Computed maximum gap near the Fermi level, change in volume per atom and distance to the site's neighbours for point defects in crystals that contain phosphorus

For 14 point defects in crystals that contain phosphorus, the table gives the maximum gap near the Fermi level, change in volume per atom and distance to the site's neighbours, all calculated in GPAW at the PBE level.

| crystal | crystal structure | defect | max. gap near the Fermi level (eV) | change in volume (%) | mean distance to neighbours (Å) |
|---|---|---|---|---|---|
| Al4SbAs2P | P3m1 | Ge-doped, cell of 32 atoms | 0.7 | 0.709 | 2.461 |
| AlIn2As2P | Cm | 25% Si | 0.3 | 0.750 | 2.548 |
| AlIn2AsP2 | P3m1 | Zn-doped, +1.5% biaxial strain in the (0001) plane, cell of 24 atoms | 0.6 | -0.334 | 2.496 |
| InP | zinc blende | S-doped, cell of 32 atoms | 0.4 | 1.224 | 2.666 |
| FePCl | Pmn2_1 | 25% S | 0.3 | -5.036 | 2.315 |
| Li3PSe4 | I-42m | Pb-doped, cell of 32 atoms | 0.8 | 4.993 | 2.928 |
| AlInP2 | P-4m2 | 25% Ge | 0.3 | 3.558 | 2.585 |
| Al3AsP2 | Cm | 25% S | 1.3 | -0.739 | 2.442 |
| Ga2AsP | R3m | Te-doped, cell of 28 atoms | 0.5 | 3.051 | 2.710 |
| Al2InAsP2 | Cm | 25% Se | 0.6 | 3.493 | 2.653 |
| AlGa2P3 | P3m1 | 12.5% Si | 1.3 | -0.770 | 2.310 |
| Al2AsP | P-4m2 | Sn-doped, cell of 32 atoms | 0.7 | 1.773 | 2.611 |
| BP | wurtzite | Ge-doped, cell of 36 atoms | 0.9 | 0.842 | 2.070 |
| AlInSbP | P3m1 | 25% Si | 0.2 | 0.923 | 2.547 |

Among these, Pb-doped Li3PSe4 has the largest change in volume per atom (4.993 %) and FePCl with 25% S has the smallest change in volume per atom (-5.036 %). In most cases, the crystals with a larger change in volume per atom also show a larger distance to the site's neighbours. AlInP2 with 25% Ge and S-doped InP go against the trend. With 3.558 % against 1.224 %, AlInP2 with 25% Ge has the larger change in volume per atom, yet its distance to the site's neighbours of 2.585 Å is smaller than the 2.666 Å of S-doped InP.